Electron affinity, minimum direct gap and ionisation energy in films with (11-20) faces that contain selenium from calculations

The table below gives the electron affinity, minimum direct gap and ionisation energy for 20 films with (11-20) faces that contain selenium. All numbers come from HSE06 calculations run in VASP 6.6.1. A relaxation with r2SCAN was done first. The calculations here use the resulting structures.

| crystal | crystal structure | film | electron affinity (eV) | minimum direct gap (eV) | ionisation energy (eV) |
|---|---|---|---|---|---|
| MgSe(11-20) | – | 8 Å, Se at the surface | 3.078 | 3.859 | 6.937 |
| Mg2TeSe(11-20) | – | 8 Å, Te at the surface | 3.072 | 3.575 | 6.632 |
| InAgSe2(11-20) | R-3m | 3.9 Å | 3.284 | 3.301 | 6.585 |
| BeCdHgSe3(11-20) | P3m1 | 4.1 Å | 3.594 | 2.908 | 6.502 |
| MgZn2Se3(11-20) | P3m1 | 8.1 Å | 3.292 | 3.200 | 6.492 |
| ZnHgSeS(11-20) | R3m | 4.0 Å | 3.627 | 2.750 | 6.377 |
| Zn2TeSe(11-20) | R3m | 4.1 Å | 2.818 | 3.343 | 6.161 |
| ZnHgTeSe(11-20) | P3m1 | 4.3 Å | 3.232 | 2.882 | 6.114 |
| Cd4Te2SeS(11-20) | R3m | 8.8 Å | 3.847 | 2.182 | 6.029 |
| ZnHgSe2(11-20) | R3m | 10.4 Å | 4.308 | 1.709 | 6.017 |
| HgSe(11-20) | wurtzite | 8.9 Å | 4.410 | 1.544 | 5.954 |
| ZnCd4Te4Se(11-20) | R3m | 8.9 Å | 3.677 | 2.196 | 5.873 |
| Cd2HgTe2Se(11-20) | P3m1 | 6.8 Å | 3.959 | 1.817 | 5.776 |
| In4CdP4Se(11-20) | R3m | 6.3 Å | 4.290 | 1.498 | 5.672 |
| LaSeF(11-20) | P6_3/mmc | 8.4 Å | 2.522 | 3.007 | 5.529 |
| CdPbTeSe(11-20) | R3m | 8.5 Å | 3.607 | 2.132 | 5.277 |
| SnPb2Se3(11-20) | P-3m1 | 4.3 Å | 3.145 | 2.011 | 5.016 |
| Sn3Te2Se(11-20) | P-3m1 | 8.7 Å | 3.748 | 1.157 | 4.823 |
| Sn3TeSeS(11-20) | P3m1 | 8.5 Å | 3.549 | 1.526 | 4.809 |
| Sn2Pb3Se4S(11-20) | R3m | 8.5 Å | 3.295 | 1.566 | 4.773 |

- The minimum direct gap ranges from 1.157 eV for Sn3Te2Se(11-20) to 3.859 eV for MgSe(11-20).
- Crystals with a higher ionisation energy tend to have a larger minimum direct gap as well. This is a general trend and not a strict rule.
- One exception can be seen when Cd4Te2SeS(11-20) is compared with LaSeF(11-20). Cd4Te2SeS(11-20) has the higher ionisation energy, 6.029 eV against 5.529 eV. But its minimum direct gap is smaller, 2.182 eV against 3.007 eV.